# Calculated ionisation energy, minimum direct gap and electron affinity for films that contain cadmium

This page collects the ionisation energy, minimum direct gap and electron affinity of 10 films that contain cadmium, as calculated with PBE+D3(BJ) in SIESTA. The crystal structures were relaxed beforehand with PBEsol.

```
crystal            crystal structure   film  ionisation energy (eV)  minimum direct gap (eV)  electron affinity (eV)
HgCdTe2(11-20)                  P3m1  4.6 Å                    5.27                     2.31                   2.964
Be2CdHgS4(11-20)                P3m1  3.7 Å                    5.98                     2.71                   3.262
CdHg4Te4Se(11-20)                R3m  4.6 Å                    5.07                     1.80                   3.270
MgCdSe2(110)                   I-42d  6.4 Å                    5.87                     2.29                   3.576
MgCd4Se5(100)                  I-4m2  6.4 Å                    5.53                     1.82                   3.711
MgZn2CdO4(010)                    Cm  5.0 Å                    5.63                     1.71                   3.924
ZnCdHg4Se6(010)                   Cm  6.4 Å                    5.45                     1.34                   4.113
Cd2AsBr(11-20)                  P3m1  8.9 Å                    5.12                     0.97                   4.147
CdSe(10-10)                 wurtzite  7.4 Å                    5.74                     1.57                   4.170
CdO(10-10)                  wurtzite  6.3 Å                    5.89                     0.74                   5.151
```

The minimum direct gap is largest for Be2CdHgS4(11-20) and smallest for CdO(10-10), at 2.71 eV and 0.74 eV respectively. Broadly speaking, crystals whose electron affinity is larger mostly have a smaller minimum direct gap. One exception is Be2CdHgS4(11-20) against HgCdTe2(11-20): Be2CdHgS4(11-20) has the larger electron affinity (3.262 eV against 2.964 eV), yet its minimum direct gap is larger, at 2.71 eV compared with 2.31 eV.